## Electron affinity and ionisation energy of films with (100) faces

Here are electron affinity and ionisation energy of 14 films with (100) faces. Every number comes from a PBEsol calculation in VASP.

| crystal | crystal structure | film | electron affinity (eV) | ionisation energy (eV) |
|---|---|---|---|---|
| ZrTiO4(100) | C2 | 7.3 Å | 4.51 | 7.6 |
| Al4InAs2P3(100) | Imm2 | 6.0 Å | 5.11 | 5.3 |
| MgHg4Te5(100) | I-4m2 | 9.2 Å | 4.27 | 5.1 |
| IrSbTe(100) | Pca2_1 | 12.8 Å | 4.65 | 4.8 |
| Bi2Se2O(100) | P4/nmm | 6.1 Å | 4.76 | 4.8 |
| PbS2(100) | I4/mcm | 6.1 Å | 4.75 | 4.8 |
| ZrSiS(100) | P4/nmm | 7.0 Å | 4.76 | 4.8 |
| AlIn2Sb2As(100) | Imm2 | 6.6 Å | 4.65 | 4.7 |
| GaAlSb2(100) | P-4m2 | 10.9 Å | 4.24 | 4.7 |
| PaSb2(100) | – | 9 Å, Sb at the surface | 4.26 | 4.3 |
| Si5C(100) | I-4m2 | 7.1 Å, H-capped | 3.99 | 4.0 |
| BaCa2As2(100) | Cmc2_1 | 9.3 Å | 2.64 | 3.1 |
| LaZnSbO(100) | – | 8 Å, Sb at the surface | 2.49 | 3.0 |
| Sr2Zn2BiAsF2(100) | – | 8 Å, Bi at the surface | 2.74 | 2.8 |

Electron affinity tends to follow ionisation energy: the entries with a higher ionisation energy mostly show a larger electron affinity. ZrTiO4(100) and Bi2Se2O(100) do not fit the tendency. The ionisation energy of ZrTiO4(100) is higher (7.6 eV against 4.8 eV), while its electron affinity is smaller (4.51 eV against 4.76 eV). Ionisation energy ranges from 2.8 eV for Sr2Zn2BiAsF2(100) to 7.6 eV for ZrTiO4(100).